## The volume per atom, formation energy, density and band gap of crystals of space group Cm that contain sulfur

This section turns to 10 crystals of space group Cm that contain sulfur, whose volume per atom, formation energy, density and band gap were computed with PBE as implemented in the unnamed code and are listed in the table that follows.

<table>
<tr><th>crystal</th><th>volume per atom (Å³)</th><th>formation energy (eV/atom)</th><th>density (g/cm³)</th><th>band gap (eV)</th></tr>
<tr><td>Ta3Se2S2</td><td>18.67</td><td>−0.78</td><td>9.7</td><td>0.0</td></tr>
<tr><td>Hf4TeSe2S5</td><td>25.11</td><td>−1.40</td><td>6.4</td><td>0.2</td></tr>
<tr><td>Hf3SnTeSe2S5</td><td>25.67</td><td>−1.09</td><td>5.9</td><td>0.0</td></tr>
<tr><td>LaLuTa2S8</td><td>24.00</td><td>−1.27</td><td>5.4</td><td>0.5</td></tr>
<tr><td>In8TeSeS6</td><td>27.89</td><td>−0.47</td><td>4.9</td><td>1.2</td></tr>
<tr><td>Cd3SeS2</td><td>27.23</td><td>−0.64</td><td>4.9</td><td>0.8</td></tr>
<tr><td>LaScTa2S8</td><td>24.59</td><td>−1.26</td><td>4.5</td><td>0.8</td></tr>
<tr><td>MgCu5S6</td><td>18.58</td><td>−0.35</td><td>4.0</td><td>0.0</td></tr>
<tr><td>MnZnS2</td><td>20.58</td><td>−0.72</td><td>3.7</td><td>1.3</td></tr>
<tr><td>Na4SiGeS6</td><td>25.18</td><td>−0.93</td><td>2.1</td><td>2.3</td></tr>
</table>

In most cases, a crystal whose density is higher than that of another has the smaller band gap of the two, though some pairs depart from this pattern. The comparison between LaLuTa2S8 and MgCu5S6 does not fit this picture. The density of LaLuTa2S8 is 5.4 g/cm³, higher than the 4.0 g/cm³ of MgCu5S6, but the band gap of LaLuTa2S8 is larger, at 0.5 eV compared with 0.0 eV. It should be kept in mind that such calculations do not establish whether every one of these crystals can be synthesised, and some are known only as hypothetical structures.